# Crystals of space group Pmn2_1: net spin moment per atom and formation energy

We calculated the net spin moment per atom and formation energy of 10 crystals of space group Pmn2_1 with PBEsol, using VASP. The results are shown in the table below. Unlike the other columns, the mean atomic mass needs no calculation of this kind. We can work it out from the formula alone.

| crystal | net moment per atom (μB) | formation energy (eV/atom) | mean atomic mass (u) |
|---|---|---|---|
| Mn2PtRuP2 | 1.0 | -0.48 | 78.00 |
| FeCo2WP2 | 0.4 | -0.57 | 69.92 |
| Fe4Co2SiGe | 1.2 | -0.31 | 55.25 |
| MnCu2SiS4 | 0.6 | -0.52 | 42.29 |
| LaTi2AlO6 | 0.2 | -3.01 | 35.76 |
| NbCrO4 | 0.5 | -2.31 | 34.82 |
| MgCuO2 | 0.2 | -1.54 | 29.96 |
| MnNF | 0.7 | -1.01 | 29.31 |
| TiMnO4 | 0.5 | -2.40 | 27.80 |
| TiVO4 | 0.2 | -2.73 | 27.13 |

The crystal with the highest formation energy is Fe4Co2SiGe (-0.31 eV/atom), and the one with the lowest formation energy is LaTi2AlO6 (-3.01 eV/atom). Comparing any two crystals in the table, the one with the larger net spin moment per atom will usually have the higher formation energy too. This is a general pattern rather than a rule without exceptions. We can see an exception when we compare TiMnO4 with MgCuO2. TiMnO4 has the larger net spin moment per atom (0.5 μB against 0.2 μB), and yet its formation energy of -2.40 eV/atom is lower than the -1.54 eV/atom of MgCuO2.